## Table of mean nearest-neighbour distance, minimum direct gap and energy above the bulk for sheets that contain molybdenum

Using VASP and r2SCAN+rVV10, the mean nearest-neighbour distance, minimum direct gap and energy above the bulk were calculated for 12 sheets that contain molybdenum, as listed in the table below.

| crystal | form | mean nearest-neighbour distance (Å) | minimum direct gap (eV) | energy above the bulk (J/m²) |
|---|---|---|---|---|
| Hg2MoO4 | single layer | 1.9044 | 2.8 | 0.66 |
| CdMoTeO6 | 2 layers | 1.8612 | 3.5 | 0.56 |
| MoTeS | single layer | 2.5226 | 1.5 | 0.44 |
| MoTeSe | single layer | 2.6014 | 1.4 | 0.40 |
| WMo3O12 | single layer | 1.7941 | 1.3 | 0.40 |
| MoSeS | single layer | 2.4483 | 1.7 | 0.38 |
| Mo2Te3S | 2 layers | 2.5646 | 0.8 | 0.37 |
| MoSe2 | 4 layers | 2.5299 | 1.4 | 0.37 |
| Mo2SeS3 | single layer | 2.4209 | 1.7 | 0.36 |
| WMoSe4 | single layer | 2.5295 | 1.6 | 0.36 |
| WMoTe3Se | single layer | 2.6280 | 1.3 | 0.35 |
| MoTe2 | single layer | 2.7228 | 1.2 | 0.34 |

The energy above the bulk ranges from 0.34 J/m² for MoTe2 up to 0.66 J/m² for Hg2MoO4. The energy above the bulk mostly falls as the mean nearest-neighbour distance rises. MoTeSe and Mo2SeS3 go against this: MoTeSe has a mean nearest-neighbour distance of 2.6014 Å and Mo2SeS3 one of 2.4209 Å, but the energy above the bulk is 0.40 J/m² for MoTeSe and 0.36 J/m² for Mo2SeS3, so that of MoTeSe is higher. On average, the energy above the bulk comes to 0.54 J/m² for the 3 crystals that contain oxygen and to 0.37 J/m² for the remaining ones.